The table below lists defect formation energy and density of states near the Fermi level for 6 tellurium vacancies, all calculated with PBE+D3(BJ) in VASP 6.6.1.

```
crystal,crystal structure,defect,defect formation energy (eV),DOS within 0.4 eV of the Fermi level (states/eV per atom)
VGaTe4,P2/m,"Te vacancy (next to 2 Ga and 1 V), cell of 23 atoms",1.1,0.558
ZrTi2SnTe8,P2/m,"Te vacancy (next to 2 Ti and 1 Zr), cell of 23 atoms",1.9,0.455
Sn2Te2SeS,P3m1,"Te vacancy (site 1 of 2), cell of 23 atoms",0.6,0.408
W2Mo2Te7Se,Pm,"Te vacancy (site 6 of 7), cell of 23 atoms",2.4,0.351
HfTeS,P3m1,"Te vacancy (site 1 of 4), cell of 35 atoms",2.9,0.305
GaTe,P6_3/mmc,"Te vacancy, cell of 31 atoms",2.7,0.134
```

The defect formation energy and the density of states near the Fermi level tend to move in opposite directions: where the defect formation energy is higher, the density of states near the Fermi level is mostly lower. The tendency does not hold for the Te vacancy in VGaTe4 compared with the Te vacancy in Sn2Te2SeS. Although the defect formation energy of the Te vacancy in VGaTe4 is higher, at 1.1 eV against 0.6 eV, its density of states near the Fermi level of 0.558 states/eV per atom is higher than the 0.408 states/eV per atom of the Te vacancy in Sn2Te2SeS. The highest density of states near the Fermi level in the table belongs to the Te vacancy in VGaTe4 (0.558 states/eV per atom), the lowest to the Te vacancy in GaTe (0.134 states/eV per atom).

The defects are neutral, and their energies are for atoms exchanged with the pure elements.